Listed below are the basal-plane lattice thermal conductivity at 300 K, formation energy and maximum zone-centre phonon frequency without LO shift of 14 crystals of space group P-4m2, as calculated with r2SCAN using VASP 6.6.1.

```
crystal	basal-plane lattice thermal conductivity at 300 K (W/(m K))	formation energy (eV/atom)	max. phonon at Γ, no LO shift (cm⁻¹)
ScAl5N6	139.2	-1.65	856
MgCd3O4	15.2	-1.59	545
Al2CO	61.7	-1.47	817
GaAlN2	161.6	-1.17	709
ScAl2Ga3N6	84.8	-1.16	796
Al2Ga3InN6	94.3	-0.88	792
ScGa5N6	98.6	-0.84	741
Cd2TeSe	4.9	-0.64	165
GaAlP2	57.1	-0.63	440
Be4Te3Se	44.9	-0.56	552
GaAlAs2	45.9	-0.54	375
AlGaIn2As4	22.2	-0.45	361
AlGaIn2Sb4	16.1	-0.23	318
Ga2BiAs	14.5	-0.17	230
```

Of the crystals listed, GaAlN2 has the highest basal-plane lattice thermal conductivity at 300 K (161.6 W/(m K)) and Cd2TeSe the lowest basal-plane lattice thermal conductivity at 300 K (4.9 W/(m K)). In general, a higher maximum zone-centre phonon frequency without LO shift is accompanied by a higher basal-plane lattice thermal conductivity at 300 K. One deviation from the trend is found when Al2CO is compared with GaAlN2: with a higher maximum zone-centre phonon frequency without LO shift (817 cm⁻¹ against 709 cm⁻¹), Al2CO nevertheless has a basal-plane lattice thermal conductivity at 300 K that is lower (61.7 W/(m K) against 161.6 W/(m K)). A further exception is found for MgCd3O4 and GaAlAs2: MgCd3O4 has the higher maximum zone-centre phonon frequency without LO shift of the two (545 cm⁻¹ against 375 cm⁻¹), yet its basal-plane lattice thermal conductivity at 300 K (15.2 W/(m K)) is lower than that of GaAlAs2 (45.9 W/(m K)). A mean basal-plane lattice thermal conductivity at 300 K of 115.7 W/(m K) is obtained for the 5 crystals that contain nitrogen, compared with 31.4 W/(m K) for the rest.